### Calculated surface energy and mean nearest-neighbour distance for a set of films with (11-20) faces that contain arsenic

The table below gives the surface energy and mean nearest-neighbour distance of 9 films with (11-20) faces that contain arsenic, all calculated with MACE-MPA-0 in MACE.

```
crystal	crystal structure	film	surface energy (J/m²)	mean nearest-neighbour distance (Å)
Al5As2P3(11-20)	R3m	3.9 Å	0.68	2.3350
Ga2In3As5(11-20)	R3m	6.3 Å	0.48	2.5363
GaIn2As3(11-20)	P3m1	8.4 Å	0.45	2.5650
LiGaAsI(11-20)	R3m	12.4 Å	0.30	2.5433
Al2InAsP2(11-20)	P3m1	6.0 Å	0.65	2.3812
CaGa2As2(11-20)	R-3m	8.1 Å	0.65	2.5636
Al3In2As5(11-20)	R3m	6.2 Å	0.53	2.5018
Ga3SbAs2(11-20)	P3m1	6.2 Å	0.48	2.4912
SrMg2As2(11-20)	P-3m1	8.8 Å	0.74	2.7407
```

The mean nearest-neighbour distance is largest for SrMg2As2(11-20) (2.7407 Å) and smallest for Al5As2P3(11-20) (2.3350 Å). I see no clear link between the mean nearest-neighbour distance and the surface energy here. The mean nearest-neighbour distance of Ga2In3As5(11-20) is 2.5363 Å, that of LiGaAsI(11-20) 2.5433 Å, almost equal. Their surface energies differ clearly, 0.48 J/m² against 0.30 J/m².